The defect formation energy and maximum shift of a host atom of 6 point defects in crystals that contain germanium were calculated with PET-OMat-S+D3(BJ), using UPET 0.3.1, and are given in the table.

| crystal | crystal structure | defect | defect formation energy (eV) | max. shift of a host atom (Å) |
|---|---|---|---|---|
| Ge3N4 | I-43d | Ge interstitial, cell of 29 atoms | 7.258 | 1.12 |
| Ba3Ge4 | Cmmm | Ge interstitial, cell of 29 atoms | 1.810 | 0.47 |
| Mg2GeSnO6 | R3 | Sn-on-Ge antisite, cell of 40 atoms | 0.318 | 0.16 |
| Zn2GeSnO6 | R3 | Ge-on-Zn antisite (site 1 of 2), cell of 40 atoms | 1.802 | 0.15 |
| SiGe5N8 | I-4 | N vacancy (next to 2 Ge and 1 Si), cell of 27 atoms | 3.134 | 0.14 |
| Si5GeN8 | Pm | N vacancy (site 3 of 8), cell of 27 atoms | 3.305 | 0.12 |

In this set, defect formation energy does not follow maximum shift of a host atom in any clear way. The maximum shift of a host atom of the Ge interstitial in Ge3N4, 1.12 Å, is the largest in the table. That of the N vacancy in Si5GeN8, 0.12 Å, is the smallest.

The defects are neutral. Their energies are for atoms exchanged with the pure elements.